Crystals that contain cadmium: mean nearest-neighbour distance and density

With VASP, the mean nearest-neighbour distance and density were computed at the PBEsol level for 18 crystals that contain cadmium, which are collected in the following table. The column for the mean atomic mass is derived from the chemical formula of each crystal.

\begin{tabular}{lrrrr}
\hline
crystal & structure & mean nearest-neighbour distance (Å) & mean atomic mass (u) & density (g/cm³) \\
\hline
Mg3CdH6F2 & Amm2 & 1.9383 & 19.1 & 2.9 \\
Zn5CdS6 & P3m1 & 2.3316 & 52.6 & 4.4 \\
MgCdSe2 & Cm & 2.5843 & 73.7 & 4.5 \\
CdS2 & Pa-3 & 2.2781 & 58.8 & 4.7 \\
Zn6Cd6Te2SeS9 & P31m & 2.4044 & 70.4 & 4.9 \\
Zn2CdHgS4 & Pm & 2.3719 & 71.5 & 5.4 \\
Cd3PbTe4 & P-43m & 2.8652 & 131.9 & 5.9 \\
Cd2Cu3AgGe2Te8 & C2 & 2.5964 & 105.6 & 6.1 \\
Cd3SeS2 & I4/mmm & 2.6884 & 80.1 & 6.4 \\
CdGeAs4N2 & P-6m2 & 2.4606 & 64.1 & 6.5 \\
CdSn2Pb3S6 & Cmmm & 2.7864 & 97.0 & 6.7 \\
CdSiO3 & R-3c & 1.9009 & 37.7 & 6.8 \\
MgZnCd2O4 & Pmma & 2.2560 & 47.3 & 6.8 \\
MnCdTe2 & P4/mmm & 2.9280 & 105.6 & 6.9 \\
CdHg2Se3 & Cm & 2.6488 & 125.1 & 7.2 \\
Cd3SO2 & P-3m1 & 2.4368 & 66.9 & 7.3 \\
CdHg3Te4 & R3m & 2.8181 & 153.1 & 7.4 \\
Cd4Pt & Ccce & 2.7239 & 128.9 & 9.2 \\
\hline
\end{tabular}

In general, a larger mean nearest-neighbour distance goes with a higher mean atomic mass in this table, although the relation does not hold for every pair. One deviation is found for CdGeAs4N2 and Zn2CdHgS4. The mean nearest-neighbour distance is 2.4606 Å for CdGeAs4N2 and 2.3719 Å for Zn2CdHgS4, while the mean atomic mass is 64.1 u and 71.5 u, so the mean atomic mass of CdGeAs4N2 is lower despite its larger mean nearest-neighbour distance. A further exception is found for CdSn2Pb3S6 and CdHg2Se3: the mean nearest-neighbour distance of CdSn2Pb3S6 is larger (2.7864 Å against 2.6488 Å), yet its mean atomic mass is lower (97.0 u against 125.1 u).